This table holds 17 crystals of space group Pmm2. Its columns give the minimum optical phonon frequency, longitudinal speed of sound and maximum zone-centre phonon frequency without LO shift. All values came from PET-OMat-S calculations in UPET 0.3.1.

| crystal | min. optical phonon at Γ (cm⁻¹) | longitudinal speed of sound (km/s) | max. phonon at Γ, no LO shift (cm⁻¹) |
|---|---|---|---|
| TiGa2InSb4 | 26 | 3.28 | 236 |
| InTlAsP | 42 | 3.60 | 274 |
| DyZrHf2 | 75 | 3.79 | 149 |
| AlCu6Bi | 64 | 3.87 | 300 |
| Co3Ni2Pt3 | 53 | 4.47 | 230 |
| Fe2Ni4PdPt | 104 | 4.72 | 255 |
| Ga3InSbP3 | 51 | 4.76 | 345 |
| Co3NiPdPt | 78 | 4.79 | 241 |
| NiW | 53 | 4.79 | 239 |
| Mn2Ni3Pd2Pt | 104 | 4.83 | 250 |
| FeCo6Pd | 95 | 5.42 | 300 |
| Ti2TaPt3Rh6 | 82 | 5.54 | 252 |
| MnCo2Ni4Ru | 133 | 5.56 | 269 |
| MnFeNi5Ru | 139 | 5.68 | 269 |
| AlNi2Cu | 136 | 5.78 | 316 |
| Mn2FeCo | 153 | 6.29 | 279 |
| ZrNb2MoO8 | 83 | 7.18 | 630 |

The longitudinal speed of sound was highest for ZrNb2MoO8 (7.18 km/s) and lowest for TiGa2InSb4 (3.28 km/s). Minimum optical phonon frequency and longitudinal speed of sound tended to rise together. A higher minimum optical phonon frequency usually came with a higher longitudinal speed of sound. DyZrHf2 went against this. Its minimum optical phonon frequency was higher than that of Ga3InSbP3 (75 cm⁻¹ against 51 cm⁻¹). Yet its longitudinal speed of sound was lower: 3.79 km/s against 4.76 km/s. MnCo2Ni4Ru and ZrNb2MoO8 also broke the trend. The minimum optical phonon frequency of MnCo2Ni4Ru was 133 cm⁻¹, and that of ZrNb2MoO8 was 83 cm⁻¹. So MnCo2Ni4Ru had the higher minimum optical phonon frequency. Even so, its longitudinal speed of sound of 5.56 km/s was lower than the 7.18 km/s of ZrNb2MoO8. Compare Ti2TaPt3Rh6 with ZrNb2MoO8. Their minimum optical phonon frequency values were close, 82 cm⁻¹ and 83 cm⁻¹. Their longitudinal speed of sound values, 5.54 km/s and 7.18 km/s, were clearly apart.